# Fermi velocity and volume per atom of crystals that contain iridium

For 11 crystals that contain iridium we computed the Fermi velocity and volume per atom with PBEsol in VASP, and the results are collected in the table.

| crystal | structure | mean Fermi velocity (×10⁵ m/s) | volume per atom (Å³) |
|---|---|---|---|
| GaIr2Pb | P-6m2 | 4.45 | 18.5 |
| GaIr2Sn | P-6m2 | 5.65 | 17.7 |
| IrSi2 | fluorite | 8.19 | 15.2 |
| IrMo3 | P-6m2 | 4.16 | 15.1 |
| AgIr3 | Cmmm | 3.19 | 14.6 |
| PtRhIr2 | P4/mmm | 4.21 | 14.5 |
| IrRe3 | I4/mmm | 5.75 | 14.4 |
| CoIrMo2 | P3m1 | 3.52 | 13.9 |
| AlCuIr2 | P4/mmm | 3.06 | 13.0 |
| IrRuSi2 | P4/mmm | 3.46 | 12.8 |
| NiIr | P-3m1 | 2.75 | 12.5 |

There is a tendency in the table: a larger volume per atom mostly comes with a higher Fermi velocity. Compare IrMo3 with IrRe3. Although IrMo3 has a larger volume per atom (15.1 Å³ versus 14.4 Å³), its Fermi velocity is lower (4.16 ×10⁵ m/s versus 5.75 ×10⁵ m/s). We see the same kind of deviation for GaIr2Pb relative to IrSi2. Its volume per atom is larger (18.5 Å³, compared with 15.2 Å³ for IrSi2), and still its Fermi velocity is lower, at 4.45 ×10⁵ m/s as opposed to 8.19 ×10⁵ m/s. A similar volume per atom does not mean a similar Fermi velocity. AgIr3 and IrRe3 have 14.6 Å³ and 14.4 Å³ for the volume per atom, but 3.19 ×10⁵ m/s and 5.75 ×10⁵ m/s for the Fermi velocity.